The numbers below are calculated, not measured: densities of states near the Fermi level for 10 crystals of space group Pm, obtained with PBE in SIESTA 5.4.2. Before these calculations, the structures had been relaxed with a different method, PBEsol. The mean atomic mass is listed for reference. It is fixed by the composition, not computed.

```
crystal	mean atomic mass (u)	DOS within 0.2 eV of the Fermi level (states/eV per atom)
Co2Ni2Si3Ge	49.02	0.34
Ni3PdSi3Ge	54.92	0.30
Co2Pd2Si3Ge	60.95	0.30
NiPtMo2Si4	69.75	0.32
Ni3PtGe4	82.71	0.31
Co2Pt2Si3Ge	83.11	0.24
Ni2CuAg3Sn2	92.75	0.45
CoPt3Si4	94.56	0.27
NiPt3SiGe3	111.24	0.29
CoIr5Si2Ge	127.65	0.76
```

There is no clear trend linking density of states near the Fermi level and mean atomic mass among the entries here. The density of states near the Fermi level ranges from 0.24 states/eV per atom for Co2Pt2Si3Ge up to 0.76 states/eV per atom for CoIr5Si2Ge. Splitting the table helps here: 5 crystals contain platinum, with a mean density of states near the Fermi level of 0.29 states/eV per atom, while the others average 0.43 states/eV per atom. The density of states near the Fermi level drops step by step along Co2Ni2Si3Ge 0.34 states/eV per atom, Co2Pd2Si3Ge 0.30 states/eV per atom, Co2Pt2Si3Ge 0.24 states/eV per atom, where only one element changes down a single group.